Using Stillinger-Weber within LAMMPS, we calculated the outward shift of the neighbours and maximum shift of a host atom of 10 point defects in crystals that contain zinc. The results are collected in the table.

```
crystal      crystal structure                                                                                defect  mean outward shift of neighbours (Å)  max. shift of a host atom (Å)
ZnCd3S4                  P-43m                                                   Zn-on-Cd antisite, cell of 32 atoms                                  -0.1                          0.123
Zn5HgTe6                  P3m1                                     Zn-on-Te antisite (site 3 of 6), cell of 36 atoms                                  -0.1                          0.087
ZnCd3SeS3                  R3m                                                   Cd-on-Zn antisite, cell of 32 atoms                                   0.1                          0.115
ZnCdSeS                   P3m1                                                    Se-on-S antisite, cell of 36 atoms                                   0.1                          0.080
ZnS                     P6_3mc  Zn vacancy (site 2 of 2), +1.6% biaxial strain in the (0001) plane, cell of 31 atoms                                  -0.3                          0.339
Zn3Hg2Se3S2                R3m                                   Hg vacancy (next to 3 S and 1 Se), cell of 29 atoms                                  -0.4                          0.490
CdZnS2                    P3m1                                            Cd vacancy (site 4 of 4), cell of 47 atoms                                  -0.5                          0.546
Zn4TeSe3                 P-43m                                                   Te-on-Se antisite, cell of 32 atoms                                   0.1                          0.134
ZnHgS2                     R3m                                            Hg vacancy (site 1 of 2), cell of 31 atoms                                  -0.5                          0.599
ZnCd3Te3Se                 R3m                                                   Cd-on-Zn antisite, cell of 32 atoms                                   0.1                          0.125
```

Of all entries, the Hg vacancy in ZnHgS2 shows the largest maximum shift of a host atom, 0.599 Å, whereas the maximum shift of a host atom of the Se-on-S antisite in ZnCdSeS, 0.080 Å, is the smallest. With some exceptions, the crystals with a larger outward shift of the neighbours show a smaller maximum shift of a host atom. This tendency is not without exceptions. Although the Te-on-Se antisite in Zn4TeSe3 has the larger outward shift of the neighbours (0.1 Å against -0.1 Å for the Zn-on-Te antisite in Zn5HgTe6), its maximum shift of a host atom of 0.134 Å is larger than that of the Zn-on-Te antisite in Zn5HgTe6, 0.087 Å.